For 7 sheets that contain germanium I have computed the mean nearest-neighbour distance and band gap with PBEsol, using GPAW 26.7.0. The results are collected in the table below.

| crystal | mean nearest-neighbour distance (Å) | band gap (eV) |
|---|---|---|
| MgGeSn2O4 | 2.0258 | 2.48 |
| CdGeBrCl5 | 2.3721 | 2.37 |
| Si5GeP6 | 2.2752 | 1.73 |
| Ge8Te5SeS2 | 2.5641 | 0.61 |
| In2GeTe4 | 2.8775 | 0.00 |
| Ti3GeSe4S4 | 2.4245 | 0.00 |
| CdGeSe2 | 2.5741 | 0.18 |

I find that band gap and mean nearest-neighbour distance tend to move in opposite directions: where the band gap is larger, the mean nearest-neighbour distance is usually smaller. Consider CdGeSe2 and Ti3GeSe4S4. The band gap is 0.18 eV for CdGeSe2 and 0.00 eV for Ti3GeSe4S4, so CdGeSe2 has the larger band gap. Its mean nearest-neighbour distance, however, is larger: 2.5741 Å, as against 2.4245 Å. Among the crystals that contain selenium, of which there are 3, the band gap averages 0.26 eV, while among the rest it averages 1.65 eV.